## Formation energy, volume per atom and density of crystals of space group C2/m

For 10 crystals of space group C2/m, the formation energy, volume per atom and density were calculated with PBE. The program used was GPAW 26.7.0. The table below shows the results. Unlike the other columns, the mean atomic mass is fixed by the formula and needs no calculation.

```
crystal,formation energy (eV/atom),volume per atom (Å³),density (g/cm³),mean atomic mass (u)
W5Mo2,-0.002,16.0,16.458,158.73
Ta3Te4,-0.213,23.9,10.451,150.46
Nb6C5,-0.706,12.2,7.650,56.14
Pb5TeS4,-0.499,28.5,7.518,129.18
CrGa4,0.064,16.1,6.814,66.18
Ge3Sn2Se5,-0.292,24.7,5.726,85.02
YSc2N3,-1.791,12.6,4.865,36.81
NaLi2Co3O6,-1.386,8.8,4.852,25.81
Li12IBr2Cl9,-1.750,18.5,2.571,28.71
NaPS3,-0.586,25.2,1.980,30.03
```

Among these crystals, the density ranges from 1.980 g/cm³ for NaPS3 to 16.458 g/cm³ for W5Mo2. The table shows a tendency for the mean atomic mass to increase with the density. Some crystals do not fit this tendency. Nb6C5 and Ge3Sn2Se5 do not follow this tendency. Nb6C5 has the higher density (7.650 g/cm³ against 5.726 g/cm³), but its mean atomic mass is lower (56.14 u against 85.02 u). Compare the two quantities that make up density. The mean atomic mass is larger for Ge3Sn2Se5, which on its own would raise its density. The volume per atom, 24.7 Å³ for Ge3Sn2Se5 against 12.2 Å³ for Nb6C5, is also larger, and this effect is stronger. That is why Ge3Sn2Se5 is the less dense of the two. Nb6C5 and Pb5TeS4 have nearly the same density (7.650 g/cm³ and 7.518 g/cm³), but clearly different mean atomic masses (56.14 u and 129.18 u).